## Results for crystals that contain silicon: minimum direct gap and mean nearest-neighbour distance

The table lists the minimum direct gap and mean nearest-neighbour distance of 10 crystals that contain silicon, calculated with PW91 in SIESTA 5.4.2. Unlike the other columns, the mean atomic mass was fixed by the formula alone.

```
crystal    structure  minimum direct gap (eV)  mean nearest-neighbour distance (Å)  mean atomic mass (u)
Si2CO6          C222                      6.0                               1.4973                    18
SiO2          P6_222                      5.7                               1.6317                    20
Si2SnO6         C222                      3.0                               1.6763                    30
ZrSiO4         F-43m                      5.2                               1.6962                    31
Si2GeSnO8         P1                      2.7                               1.7121                    31
SnSiO4          Cmmm                      1.3                               1.8629                    35
Ba2TiSiO6      Fm-3m                      2.2                               2.0799                    45
SrGaSiH         P3m1                      1.0                               2.1305                    47
Si2PbC3         P3m1                      1.2                               1.9490                    50
SiPbC2          P3m1                      0.7                               2.0026                    65
```

The smallest mean nearest-neighbour distance in the table belonged to Si2CO6 (1.4973 Å), the largest to SrGaSiH (2.1305 Å). On the whole, the mean nearest-neighbour distance rose with the mean atomic mass, though not in every case. A counterexample was Si2PbC3 compared with Ba2TiSiO6. Its mean atomic mass of 50 u exceeded the 45 u of Ba2TiSiO6, but its mean nearest-neighbour distance of 1.9490 Å was smaller than the 2.0799 Å of Ba2TiSiO6.